Crystals that contain barium compared by shear modulus and elastic constant C11

Here you will find 11 crystals that contain barium, each with its shear modulus and elastic constant C11 as calculated in Quantum ESPRESSO 7.5 at the PBEsol level.

```
crystal                    shear modulus (GPa)  C11 (GPa)
Ba2TaAlO6 (P4/mmm)                       116.5     350.14
BaGe2PbO6 (Fm-3m)                        114.0     272.15
BaLaAlO4 (I4mm)                           71.2     234.15
BaFe2P2 (I4/mmm)                          62.5     207.31
Ba2PdWO6 (Fm-3m)                          17.1     151.36
BaPd2 (cubic Laves)                       32.2     120.86
Ba3GeSe4 (Pm-3m)                          22.1     101.95
Ba2HN (R-3m)                              21.4      75.16
BaNaP (P-62m)                             23.9      61.67
Ba2PI (R-3m)                              15.4      51.91
CsBaH3 (cubic perovskite)                  9.9      40.70
```

The shear modulus ranges from 9.9 GPa for CsBaH3 up to 116.5 GPa for Ba2TaAlO6. A higher shear modulus tends to come with a higher elastic constant C11 in this table. BaNaP and Ba2PdWO6 go against this: BaNaP has a shear modulus of 23.9 GPa and Ba2PdWO6 one of 17.1 GPa, but the elastic constant C11 is 61.67 GPa for BaNaP and 151.36 GPa for Ba2PdWO6, so that of BaNaP is lower. Splitting the table helps here: 4 crystals contain oxygen, with a mean shear modulus of 79.7 GPa, against 26.8 GPa for the others.